**Table of elastic constant C44, longitudinal speed of sound and elastic constant C12 for crystals of three elements**

For each of 12 crystals of three elements, the elastic constant C44, longitudinal speed of sound and elastic constant C12 were calculated with PBE in VASP and entered in the table below.

```
crystal          structure  C44 (GPa)  longitudinal speed of sound (km/s)  C12 (GPa)
CsTlI3    cubic perovskite          4                                2.01      10.21
GaInS3                 R32         17                                4.91      71.51
Zn2CdSe3              P3m1         19                                3.92      35.01
CaCd2As2             P-3m1         26                                3.99      33.95
Li4FeF7              F-43m         26                                5.65      49.06
TiNbMo2            Heusler         30                                5.43     148.84
AlInP2                 R3m         33                                5.79      44.58
AlAuO2                R-3m         36                                5.39      92.10
Sc3In2N5              R-3m         85                                7.43     103.54
HfNbN2               P-6m2        133                                6.74     177.39
ZrTiN2              P4/mmm        135                                8.68     182.47
ZnBe3O4              I-42m        143                                9.06     137.81
```

Sorting the table by elastic constant C44 shows the elastic constant C12 increasing for the most part. A departure from this is found for CaCd2As2 and GaInS3. Although the elastic constant C44 of CaCd2As2 is higher (26 GPa versus 17 GPa), its elastic constant C12 is lower (33.95 GPa versus 71.51 GPa). For the 3 crystals that contain nitrogen, the mean elastic constant C12 comes to 154.47 GPa. The remaining crystals average 69.23 GPa.